For 15 point defects in crystals that contain gallium I ran r2SCAN calculations in the unnamed code. The table gives the resulting distance to the site's neighbours, maximum atomic spin moment, gap between filled and empty levels and change in volume per atom.

| crystal | crystal structure | defect | mean distance to neighbours (Å) | max. spin moment of an atom (μB) | gap between filled and empty levels (eV) | change in volume (%) |
|---|---|---|---|---|---|---|
| ZnGa2S4 | I-4 | N-doped, cell of 35 atoms | 1.960 | 0.635 | 1.0 | -1.75 |
| Al3GaIn2N6 | P3m1 | Si-doped, cell of 36 atoms | 2.400 | 0.229 | 0.0 | 4.47 |
| ScGaIn2O6 | R3 | Cd-doped, cell of 40 atoms | 2.222 | 0.115 | 0.0 | 2.53 |
| AlGaB4N6 | Cm | Pb-doped, cell of 72 atoms | 2.095 | 0.217 | 0.6 | 3.21 |
| Sr6AlGaN6 | P-6 | Si-doped, cell of 28 atoms | 2.333 | 0.198 | 0.0 | 6.15 |
| Zn2GaNO2 | Cmc2_1 | Pb-doped, cell of 36 atoms | 2.217 | 0.192 | 0.0 | 3.24 |
| NbGaO4 | C2/m | 16.7% Zn | 2.043 | 0.248 | 0.4 | 0.64 |
| GaInCu2O4 | P-6m2 | N-doped, cell of 48 atoms | 1.788 | 0.180 | 0.0 | 0.12 |
| GaCuSe2 | I-42d | 10% Pt | 2.479 | 0.406 | 0.1 | 0.65 |
| GaP | zinc blende | 6.25% Se | 2.603 | 0.311 | 0.4 | 1.83 |
| Ga2O3 | C2/m | 8.33% Ni | 1.975 | 0.875 | 0.7 | -0.66 |
| GaInP2 | Pmn2_1 | Fe-doped, cell of 32 atoms | 2.357 | 3.472 | 0.5 | -0.16 |
| Sc2GaIn2N5 | Cm | C-doped, cell of 30 atoms | 2.287 | 0.366 | 0.3 | 0.90 |
| GaCuW2O8 | P2 | 12.5% N | 1.905 | 0.649 | 1.0 | 1.94 |
| LaGaO3 | R-3c | 16.7% P | 2.501 | 0.485 | 0.0 | 26.01 |

Fe-doped GaInP2 has the largest maximum atomic spin moment in the table, 3.472 μB. Cd-doped ScGaIn2O6 has the smallest, 0.115 μB. Crystals with a larger gap between filled and empty levels mostly have a larger maximum atomic spin moment too.

Pb-doped AlGaB4N6 and LaGaO3 with 16.7% P go against this. Pb-doped AlGaB4N6 has the larger gap between filled and empty levels (0.6 eV against 0.0 eV), yet its maximum atomic spin moment is smaller: 0.217 μB against 0.485 μB. A further case is N-doped ZnGa2S4 and Fe-doped GaInP2. N-doped ZnGa2S4 has a larger gap between filled and empty levels than Fe-doped GaInP2 (1.0 eV vs. 0.5 eV), while its maximum atomic spin moment is smaller (0.635 μB vs. 3.472 μB).